With CHGNet 0.3.0+D3(BJ) in the chgnet package, the change in volume per atom and distance to the site's neighbours were calculated for 13 point defects in crystals that contain tin. The results are listed in the table.

| crystal | crystal structure | defect | change in volume (%) | mean distance to neighbours (Å) |
|---|---|---|---|---|
| HfSnSe3S | P3m1 | N-doped, cell of 24 atoms | -2.6 | 2.15 |
| Rb2Sn2O3 | R-3m | 25% Bi | 3.8 | 2.10 |
| Si4SnC5 | R3m | Ga-doped, cell of 30 atoms | 0.9 | 2.00 |
| PtSn3S8 | C2/m | Sb-doped, cell of 24 atoms | 0.6 | 2.66 |
| SnS2 | CdI2 type | 25% P, −1.6% biaxial strain in the (0001) plane | -1.2 | 2.58 |
| Ge3Sn3N8 | Pm | Al-doped, cell of 28 atoms | -0.7 | 1.88 |
| TiSnS4 | P-3m1 | Cl-doped, cell of 24 atoms | 0.7 | 2.52 |
| SiGe2Sn3N8 | C2/m | In-doped, cell of 28 atoms | -0.2 | 2.20 |
| ZnSnN2 | R3m | Ga-doped, cell of 28 atoms | -0.2 | 1.97 |
| SrSnS3 | Pnma | 12.5% In | 0.0 | 2.63 |
| Sn4Se5S3 | Cm | P-doped, cell of 24 atoms | 0.0 | 2.59 |
| ZrSnS4 | P-3m1 | 25% Nb | -2.0 | 2.51 |
| HfSn4S10 | P-3m1 | 3.33% Sb | 0.3 | 2.59 |

The change in volume per atom and the distance to the site's neighbours are not related in any clear way here. If only the 8 crystals that contain sulfur are taken, the mean distance to the site's neighbours is 2.53 Å. For the others, the mean is 2.03 Å.